This table gives the maximum shift of a host atom and outward shift of the neighbours of 10 indium vacancies in crystals that contain antimony. The values come from PBEsol calculations run in VASP 6.6.1.

```
crystal      crystal structure                                               defect  max. shift of a host atom (Å)  mean outward shift of neighbours (Å)
Al2In3SbP4                  Cm           In vacancy (next to 4 P), cell of 29 atoms                          0.318                                -0.248
Al2GaIn3Sb6              P-4m2           In vacancy (site 2 of 2), cell of 23 atoms                          0.435                                -0.430
In2SbP                    P3m1  In vacancy (next to 1 P and 3 Sb), cell of 35 atoms                          0.599                                -0.517
InAlSb2                     Cm           In vacancy (site 2 of 3), cell of 35 atoms                          0.502                                -0.389
GaIn3Sb2As2                 Pm           In vacancy (site 2 of 3), cell of 31 atoms                          0.672                                -0.535
AlIn2Sb2P                 P3m1  In vacancy (next to 1 P and 3 Sb), cell of 23 atoms                          0.566                                -0.475
InSb               zinc blende                         In vacancy, cell of 31 atoms                          0.499                                -0.499
GaInSbAs                    Pm           In vacancy (site 2 of 3), cell of 23 atoms                          0.301                                -0.290
Ga2In2SbP3                Cmm2                         In vacancy, cell of 31 atoms                          0.887                                -0.406
In3Bi2Sb                  Pmm2           In vacancy (site 3 of 4), cell of 23 atoms                          0.234                                -0.057
```

As a rule, a larger outward shift of the neighbours comes with a smaller maximum shift of a host atom. The trend is clear but not strict. Against the trend, the maximum shift of a host atom of the In vacancy in Ga2In2SbP3 is larger than that of the In vacancy in InSb, at 0.887 Å against 0.499 Å. This holds although the outward shift of the neighbours of the In vacancy in Ga2In2SbP3 is larger, at -0.406 Å against -0.499 Å.

The comparison of the In vacancy in InAlSb2 with the In vacancy in Al2GaIn3Sb6 gives another counterexample. For outward shift of the neighbours, the values are -0.389 Å for the In vacancy in InAlSb2 and -0.430 Å for the In vacancy in Al2GaIn3Sb6, so the outward shift of the neighbours of the In vacancy in InAlSb2 is larger. For maximum shift of a host atom, the values are 0.502 Å for the In vacancy in InAlSb2 and 0.435 Å for the In vacancy in Al2GaIn3Sb6, so the maximum shift of a host atom of the In vacancy in InAlSb2 is larger. Among these crystals, the outward shift of the neighbours is largest for the In vacancy in In3Bi2Sb (-0.057 Å). It is smallest for the In vacancy in GaIn3Sb2As2 (-0.535 Å).